### Shear modulus and minimum optical phonon frequency for a set of crystals that contain titanium

The table lists shear modulus and minimum optical phonon frequency for 12 crystals that contain titanium, calculated with PET-OMat-S in UPET 0.3.1.

```
crystal     structure  shear modulus (GPa)  min. optical phonon at Γ (cm⁻¹)
Hf3Ti4N7         Immm                  143                            84.03
ZrTi2NbN4      P4/mmm                  140                           116.00
Ti8Al2C3N3       P3m1                  129                            62.04
ZrTi2Nb2N5         Cm                  127                            74.01
TiCrAlC         P-3m1                  109                            97.81
TiNb5CN5         P4mm                  104                            49.88
Ti2NiPtSi2     Pmn2_1                   89                            92.29
ZrTiCo4Si4       C2/m                   86                           106.61
Ti2W5            C2/m                   76                           109.04
Ti3WCN           Imm2                   72                           147.04
TiAlNi2       Heusler                   61                           107.43
TiTa2VSi4        P2/m                   46                           −34.55
```

The shear modulus ranges from 46 GPa for TiTa2VSi4 to 143 GPa for Hf3Ti4N7. Here the shear modulus gives no clear indication of the minimum optical phonon frequency. Mean shear modulus: 119 GPa for the 6 crystals that contain nitrogen, 78 GPa for the remaining ones.

The table lists imaginary phonon frequencies as negative numbers. Any such value means the structure is unstable in this form.